**Surface energy, density of states near the Fermi level and mean nearest-neighbour distance for a set of films with (100) faces**

This section collects surface energy, density of states near the Fermi level and mean nearest-neighbour distance for 14 films with (100) faces. The values are results of PBEsol calculations carried out with VASP 6.6.1.

```
crystal,crystal structure,film,surface energy (J/m²),DOS within 0.2 eV of the Fermi level (states/eV per atom),mean nearest-neighbour distance (Å)
TiIrO4(100),Cmmm,12.8 Å,1.435,0.5,1.92
NbVS4(100),Cmmm,12.3 Å,0.517,0.7,2.32
AlIn2Sb2N(100),I-4m2,8.2 Å,0.395,0.2,2.40
BaNiS2(100),P4/nmm,8.7 Å,0.723,0.7,2.43
Ni6Pt(100),C2/m,15.0 Å,2.698,1.7,2.43
TiSi2(100),Fddd,7.1 Å,2.373,0.6,2.45
In2BSb3(100),Imm2,6.3 Å,0.487,0.3,2.46
ZrVNi4(100),C2/m,3.9 Å,2.535,1.5,2.47
Nb2AsP(100),Imm2,10.1 Å,2.673,0.6,2.49
IrRe3(100),I4/mmm,3.9 Å,3.816,1.4,2.51
MoSi2(100),I4/mmm,6.4 Å,2.965,0.7,2.53
Ti3TaAl6Ni2(100),P2/m,20.2 Å,1.810,0.7,2.55
IrW(100),Pmma,4.4 Å,2.898,0.9,2.58
SrPd2Ge2(100),I4/mmm,6.5 Å,1.032,0.5,2.60
```

The surface energy and the density of states near the Fermi level tend to rise together: a higher surface energy usually comes with a higher density of states near the Fermi level. Against this trend, MoSi2(100) has a higher surface energy than ZrVNi4(100) (2.965 J/m² versus 2.535 J/m²), and still the density of states near the Fermi level of MoSi2(100) is lower: 0.7 states/eV per atom against 1.5 states/eV per atom. The surface energy is almost equal for Ni6Pt(100) (2.698 J/m²) and Nb2AsP(100) (2.673 J/m²), whereas the density of states near the Fermi level is 1.7 states/eV per atom for the former and 0.6 states/eV per atom for the latter.